Calculated density and mean nearest-neighbour distance of crystals that contain aluminium

The table below lists the density and mean nearest-neighbour distance of 15 crystals that contain aluminium, calculated with PET-OMat-S+D3(BJ) in UPET 0.3.1. From the formula alone follows the mean atomic mass, so this column is not a calculated result.

| crystal | mean atomic mass (u) | density (g/cm³) | mean nearest-neighbour distance (Å) |
|---|---|---|---|
| AlGa9In2N12 (P31m) | 44 | 6.03 | 1.9548 |
| AlGa5N6 (P31m) | 38 | 5.62 | 1.9258 |
| InAlN2 (Cm) | 42 | 5.48 | 1.9606 |
| AlGa2N3 (Cmc2_1) | 35 | 5.18 | 1.9080 |
| Al2In4Se3S3 (Cm) | 71 | 4.95 | 2.5453 |
| AlInTeSe (Pm) | 87 | 4.89 | 2.5663 |
| AlInS3 (R3c) | 48 | 4.11 | 2.4174 |
| Y2Al3BN6 (Cm) | 29 | 4.06 | 1.8294 |
| Sr2AlIn3S8 (Pm) | 57 | 3.84 | 2.4671 |
| Al7GaN8 (P3m1) | 23 | 3.65 | 1.8951 |
| Al2GaInS6 (Cm) | 43 | 3.60 | 2.3107 |
| AlSe (P6_3mc) | 53 | 3.58 | 2.4558 |
| ScAlCl6 (R3) | 36 | 2.46 | 2.3558 |
| AlB7N8 (Cm) | 13 | 2.40 | 1.4623 |
| LiAlS2 (I-42d) | 25 | 2.13 | 2.2887 |

Of all entries, AlInTeSe has the largest mean nearest-neighbour distance (2.5663 Å) and AlB7N8 the smallest (1.4623 Å). Crystals with a higher mean atomic mass mostly have a larger mean nearest-neighbour distance as well. Compared with ScAlCl6, AlGa9In2N12 has the higher mean atomic mass (44 u against 36 u), but its mean nearest-neighbour distance, 1.9548 Å, is smaller than the 2.3558 Å of ScAlCl6.